### The mean nearest-neighbour distance, density of states near the Fermi level and density of crystals of space group P-3m1

For 11 crystals of space group P-3m1, the mean nearest-neighbour distance, density of states near the Fermi level and density were calculated with rVV10, using the unnamed code. The results are collected in the table that follows. Unlike the other columns, the mean atomic mass was not calculated but derived from each formula.

| crystal | mean nearest-neighbour distance (Å) | mean atomic mass (u) | DOS within 0.2 eV of the Fermi level (states/eV per atom) | density (g/cm³) |
|---|---|---|---|---|
| SnTeSe | 2.9191 | 108.43 | 0.55 | 5.83 |
| TiSe2 | 2.5831 | 68.60 | 0.30 | 5.08 |
| NbSnSe2S2 | 2.6309 | 72.28 | 0.41 | 5.20 |
| In2Se3 | 2.7653 | 93.31 | 0.29 | 5.75 |
| ScBP2 | 2.2721 | 29.43 | 0.27 | 3.16 |
| Ti2Pb2Te5 | 2.9455 | 127.57 | 0.66 | 7.03 |
| CrSe2 | 2.5138 | 69.98 | 0.60 | 5.57 |
| V2Ge2Te5 | 2.8673 | 98.35 | 0.83 | 6.01 |
| Ga2Fe2Se5 | 2.4968 | 71.78 | 1.01 | 5.32 |
| Mn2Pb2Te5 | 2.9750 | 129.14 | 0.37 | 7.15 |
| TaSn2S6 | 2.5761 | 67.86 | 0.27 | 5.04 |

Read row by row, the table suggests that the mean nearest-neighbour distance mostly follows the mean atomic mass upward. The trend fails for Ga2Fe2Se5 against TiSe2: Ga2Fe2Se5 leads in mean atomic mass (71.78 u against 68.60 u), but its mean nearest-neighbour distance is smaller (2.4968 Å against 2.5831 Å). The largest mean nearest-neighbour distance in the table belongs to Mn2Pb2Te5 (2.9750 Å), the smallest to ScBP2 (2.2721 Å).